# Worked example: minimum direct gaps of crystals of space group R3m that contain selenium

The minimum direct gaps of 9 crystals of space group R3m that contain selenium appear in the table that follows. They come from calculations with HSE06@PBE, carried out in GPAW. It should be borne in mind that the atomic positions and cell shapes come from a prior relaxation with PBE+D3(BJ). The mean atomic mass is simply worked out from the formula, and so stands apart from the calculated values.

```
crystal,minimum direct gap (eV),mean atomic mass (u)
SbAsTeSe2,0.5,96.4
HfSeS,1.9,96.5
GaInTeSe,0.9,97.8
InBiSe3,1.0,112.1
LaAgTeSe,2.6,113.3
BiAsTeSe2,0.8,113.9
HgPbSe2,1.1,141.4
Bi2Te2Se,0.7,150.4
HgPbTeSe,1.2,153.6
```

The largest minimum direct gap in the table belongs to LaAgTeSe, at 2.6 eV, and the smallest to SbAsTeSe2, at 0.5 eV. No clear tendency links the mean atomic masses to the minimum direct gaps of these crystals.

Calculations of this kind do not show whether all of these crystals can be made, and some of them exist only on paper.